## Results for point defects in crystals that contain silicon: change in volume per atom and distance to the site's neighbours

Listed below are 9 point defects in crystals that contain silicon together with their change in volume per atom and distance to the site's neighbours, as calculated with RPBE using VASP 6.6.1.

```
crystal     crystal structure                      defect  change in volume (%)  mean distance to neighbours (Å)
HfSiO4                  F-43m  Ga-doped, cell of 24 atoms                 4.450                            1.840
Si2SnC3                  P3m1   N-doped, cell of 24 atoms                -0.967                            2.066
Si2GeC                 P6_3mc                      25% Ga                 2.923                            2.080
Si8Ge7C                  Amm2                    14.3% As                -0.228                            2.437
Si3Ge                    P3m1  Al-doped, cell of 36 atoms                 0.666                            2.468
SiGe7                   P-43m   P-doped, cell of 32 atoms                 0.860                            2.494
CoNiSi2Ge2                R3m  Pd-doped, cell of 24 atoms                 3.391                            2.536
Zr3HfSi4S4               I4mm                      25% As                 1.433                            2.698
SiGe4                   I-4m2  Bi-doped, cell of 50 atoms                 2.053                            2.726
```

The largest distance to the site's neighbours in the table belongs to Bi-doped SiGe4 (2.726 Å), the smallest to Ga-doped HfSiO4 (1.840 Å). Knowing the distance to the site's neighbours of a crystal in this table gives no clear indication of its change in volume per atom.

Although the distance to the site's neighbours of N-doped Si2SnC3 (2.066 Å) is close to that of Si2GeC with 25% Ga (2.080 Å), their change in volume per atom differs clearly: -0.967 % against 2.923 %. The 3 crystals that contain carbon have a mean distance to the site's neighbours of 2.194 Å, while the others average 2.460 Å.